GPAW 26.7.0 calculations with r2SCAN gave the formation energy and band gap of the 8 crystals of space group Fm-3m that contain calcium in the table. The mean atomic mass follows directly from each formula and is not an output of the calculations.

```
crystal,mean atomic mass (u),formation energy (eV/atom),band gap (eV)
Ca2FeH6,15.8,-0.5978,2.02
K2CaMgF6,25.7,-3.6250,7.69
Ca2ZrSnO6,38.6,-2.9036,4.62
Ca2CoWO6,41.9,-2.4856,0.00
CaPbF6,45.2,-2.9101,4.62
Ca3Ga,47.5,-0.1101,0.00
CaSn2PbO6,58.1,-1.9416,2.43
Ba3Ca,113.0,0.0253,0.00
```

On the whole, the formation energy is lower for crystals whose band gap is larger. Not every pair fits. Although the band gap of Ca2FeH6 is larger than that of Ca2CoWO6 (2.02 eV, 0.00 eV), its formation energy, -0.5978 eV/atom, is higher than the -2.4856 eV/atom of Ca2CoWO6.